### Results for crystals that contain caesium: refractive index, effective electron mass and band gap

The table lists 6 crystals that contain caesium with their refractive index, effective electron mass and band gap. All values were calculated with PBE in Quantum ESPRESSO. All structures come from an earlier relaxation with PBEsol.

```
crystal             long-wavelength refractive index  electron mass (mₑ)  band gap (eV)
Cs2AlAgF6 (Fm-3m)                               1.60               0.540           3.52
CsKH2F4 (I422)                                  1.42               0.528           6.61
Cs3RbH4 (Pm-3m)                                 1.76               0.488           1.79
CsRb3H4 (Pm-3m)                                 1.71               0.482           2.45
CsKAgSbCl6 (F-43m)                              2.15               0.359           1.20
Cs2AgSbCl6 (Fm-3m)                              2.17               0.358           1.23
```

As a tendency, the effective electron mass is smaller in crystals whose refractive index is higher. An exception to the trend: Cs2AlAgF6 has a higher refractive index than CsKH2F4 (1.60 against 1.42), but a larger effective electron mass (0.540 mₑ against 0.528 mₑ). The largest effective electron mass belongs to Cs2AlAgF6, at 0.540 mₑ. The smallest belongs to Cs2AgSbCl6, at 0.358 mₑ. Of the crystals in the table, 3 contain hydrogen. They average 0.499 mₑ in effective electron mass. The remaining crystals average 0.419 mₑ. Measured band gaps are usually larger than those calculated with PBE.